The table below lists 11 crystals with the wurtzite structure with their mean nearest-neighbour distance, elastic constant C44, elastic constant C12 and lattice parameter c. All of these values come from PBEsol calculations run in SIESTA.

| crystal | mean nearest-neighbour distance (Å) | C44 (GPa) | C12 (GPa) | c (Å) |
|---|---|---|---|---|
| GaN | 1.954 | 90.44 | 122.1 | 5.209 |
| GaAs | 2.467 | 34.29 | 44.6 | 6.622 |
| ZnO | 1.969 | 27.86 | 150.1 | 5.186 |
| AlSb | 2.676 | 23.05 | 37.3 | 7.181 |
| CdO | 2.189 | 20.96 | 114.0 | 5.586 |
| MgS | 2.466 | 17.80 | 48.0 | 6.447 |
| InSb | 2.834 | 16.54 | 32.1 | 7.600 |
| CuO | 1.901 | 14.49 | 131.8 | 5.363 |
| HgTe | 2.826 | 13.17 | 40.6 | 7.523 |
| LiCl | 2.382 | 8.34 | 22.1 | 6.120 |
| CuCl | 2.299 | 7.76 | 52.0 | 6.233 |

Of all the crystals here, InSb has the largest mean nearest-neighbour distance, at 2.834 Å, and CuO has the smallest, at 1.901 Å. The lattice parameter c and the mean nearest-neighbour distance mostly go up together here. Where the lattice parameter c is larger, the mean nearest-neighbour distance is usually larger too. Not every pair fits. For CuO the lattice parameter c is 5.363 Å and for ZnO it is 5.186 Å, so CuO is ahead there. Its mean nearest-neighbour distance, however, is smaller: 1.901 Å for CuO, 1.969 Å for ZnO.